**Table of calculated maximum atomic spin moment and volume per atom for crystals of space group P-1 that contain oxygen**

The table below lists the maximum atomic spin moment and volume per atom of 17 crystals of space group P-1 that contain oxygen, calculated with PBE+U in VASP.

| crystal | max. spin moment of an atom (μB) | volume per atom (Å³) |
|---|---|---|
| Na2CrI6O18 | 2.13 | 15.26 |
| K2Mn3Si5O14 | 4.58 | 13.49 |
| CaV3FeO10 | 4.21 | 13.46 |
| Li6FeB4O10 | 3.75 | 9.76 |
| SrCrB2O6 | 2.19 | 11.40 |
| V2NiO6 | 1.78 | 11.44 |
| Ta2Co3O8 | 2.73 | 11.44 |
| Li3TiFe4O8 | 4.23 | 9.70 |
| Sr2HfVO6 | 0.98 | 12.94 |
| Mn3FeCu3O8 | 4.46 | 11.29 |
| Cs2Rb2Fe3O5 | 3.69 | 22.22 |
| Na2Co2SO6 | 2.67 | 11.04 |
| BaYCr2O6 | 2.87 | 12.03 |
| Ca2YV3O8 | 1.86 | 12.90 |
| Cs3RbFeO3 | 3.66 | 27.12 |
| KFeSi3O8 | 4.28 | 15.17 |
| Rb2KFe3O6 | 4.21 | 17.79 |

The volume per atom and the maximum atomic spin moment do not appear to be related in any systematic way here. SrCrB2O6 and Mn3FeCu3O8 differ little in volume per atom, with 11.40 Å³ and 11.29 Å³ respectively, but considerably in maximum atomic spin moment, with 2.19 μB and 4.46 μB.

The calculations give no indication of whether each of these crystals can be produced. Some of them have so far been described only in theory.